# Crystals of space group C2/m and their calculated minimum direct gaps

This table reports calculated minimum direct gaps for 15 crystals of space group C2/m. The calculations used PBE0@PBE in GPAW 26.7.0. Geometries were taken from a prior relaxation with PBEsol. The mean atomic mass is not a result of the calculations but follows directly from the chemical formula.

```
crystal	mean atomic mass (u)	minimum direct gap (eV)
NaTlSb2Te4	122.7	1.544
NaTlSb2Se4	98.3	1.571
Si	28.1	1.671
Na2CdSnSe4	74.1	1.673
NaTlSb2S4	74.9	1.677
BiS2	91.0	2.424
Mg3ZnSe4	56.8	2.708
Rb2GeSe3	80.1	3.238
NbNO	41.0	3.875
Hf3GeO8	61.3	4.952
Hf3SiO8	57.6	5.380
Al5InN6	27.8	5.389
Al3InO6	29.2	5.772
Mg3ZnO4	25.3	6.241
Zr3HfO8	48.3	6.399
```

Across the table, minimum direct gap and mean atomic mass tend to run in opposite directions: crystals with a larger minimum direct gap mostly have a lower mean atomic mass. Comparing Hf3GeO8 with Si gives a counterexample. The minimum direct gap of Hf3GeO8 (4.952 eV) exceeds that of Si (1.671 eV), while the mean atomic mass of Hf3GeO8 (61.3 u) is higher than that of Si (28.1 u). For Si and NaTlSb2S4, the minimum direct gap is almost the same (1.671 eV versus 1.677 eV), whereas the mean atomic mass differs distinctly (28.1 u versus 74.9 u).